# Computed values of effective hole mass and mean nearest-neighbour distance for crystals of space group Cmcm that contain oxygen

Listed below are the calculated effective hole mass and mean nearest-neighbour distance of 10 crystals of space group Cmcm that contain oxygen. All values come from r2SCAN calculations carried out in VASP 6.6.1.

```
crystal    hole mass (mₑ)  mean nearest-neighbour distance (Å)
BaZr2PbO6            0.79                                2.217
SrBeO2               1.37                                1.899
Na2SeO4              3.22                                1.836
Ca3Sn2O7             1.84                                2.106
Ca4BiAsO             0.27                                2.659
CsAgO                0.72                                2.362
Y3NbO7               2.02                                2.086
RbHO                 2.01                                1.557
Li2SeO4              2.36                                1.752
CrAg2O4              1.18                                1.842
```

The mean nearest-neighbour distance ranges from 1.557 Å for RbHO to 2.659 Å for Ca4BiAsO. As a general tendency, the effective hole mass is smaller where the mean nearest-neighbour distance is larger. One exception concerns Na2SeO4 and RbHO. The mean nearest-neighbour distance is larger for Na2SeO4 (1.836 Å) than for RbHO (1.557 Å), while the effective hole mass of Na2SeO4, at 3.22 mₑ, is larger than that of RbHO, at 2.01 mₑ. Although the mean nearest-neighbour distance of Na2SeO4 (1.836 Å) is close to that of CrAg2O4 (1.842 Å), their effective hole mass differs clearly: 3.22 mₑ against 1.18 mₑ.